**Computed formation energy and lattice parameter a: crystals of space group R3 that contain oxygen**

We calculated the formation energy and lattice parameter a for 9 crystals of space group R3 that contain oxygen and collected the results in the table below. The method was r2SCAN+D3(BJ), and the program was the unnamed code.

| crystal | formation energy (eV/atom) | a (Å) |
|---|---|---|
| YAl3O6 | -3.42 | 5.007 |
| Mg2HfSiO6 | -3.19 | 5.039 |
| Mg2TiSiO6 | -3.12 | 4.900 |
| Na2TaNbO6 | -2.82 | 5.323 |
| Mg2SiSnO6 | -2.66 | 5.014 |
| YGa3O6 | -2.51 | 5.174 |
| YIn3O6 | -2.36 | 5.561 |
| TiZn2SnO6 | -2.19 | 5.179 |
| Cd2SiSnO6 | -1.94 | 5.198 |

When we sorted the crystals by formation energy, the lattice parameter a mostly rose along with it: where the formation energy was higher, the lattice parameter a was usually larger too. The trend did not hold for every pair. YGa3O6 had the higher formation energy (-2.51 eV/atom against -2.82 eV/atom), yet its lattice parameter a (5.174 Å) was smaller than that of Na2TaNbO6 (5.323 Å).

The mean formation energy was -2.26 eV/atom for the 3 crystals that contain tin and -2.90 eV/atom for all the others. We then looked at a series in which one element moved down its group while the rest stayed the same: YAl3O6 -3.42 eV/atom, YGa3O6 -2.51 eV/atom, YIn3O6 -2.36 eV/atom. Here the formation energy rose each time. We should add that not every crystal in this list is known to be makeable. Calculations like ours do not show this, and some of the crystals exist only on paper.